**Results for films with (010) faces that contain carbon: work function, mean nearest-neighbour distance and surface energy**

The work function, mean nearest-neighbour distance and surface energy of 9 films with (010) faces that contain carbon were computed with PBEsol. Quantum ESPRESSO 7.5 was used for all runs, and the table shows the results.

```
crystal          crystal structure    film  work function (eV)  mean nearest-neighbour distance (Å)  surface energy (J/m²)
Zr2VCN2(010)                  Imm2   4.5 Å                2.72                                2.102                  1.470
HfTa2V2C5(010)                Immm   6.6 Å                3.62                                2.097                  1.574
Zr3CN2(010)                   Immm   9.2 Å                2.58                                2.201                  1.628
TiNb2CN2(010)                 Imm2   4.3 Å                3.12                                2.109                  1.686
HfTi2CN2(010)                 Imm2   4.3 Å                2.81                                2.090                  1.781
Hf2Ti2NbC5(010)               Imm2   8.9 Å                4.05                                2.164                  1.806
ZrHfMo2C4(010)                C2/m   4.7 Å                3.91                                2.107                  3.131
Ta3CN2(010)                   Amm2   4.6 Å                4.36                                2.010                  3.561
Ta2NbCN2(010)                 Amm2  13.7 Å                4.50                                2.060                  3.581
```

At the top of the range in work function is Ta2NbCN2(010), with 4.50 eV. At the bottom is Zr3CN2(010), with 2.58 eV. In general, a larger work function goes with a higher surface energy.

An exception to the trend: HfTa2V2C5(010) has a larger work function than HfTi2CN2(010) (3.62 eV against 2.81 eV), but a lower surface energy (1.574 J/m² against 1.781 J/m²). Of the crystals in the table, 3 contain tantalum. They average 4.16 eV in work function. The remaining crystals average 3.20 eV.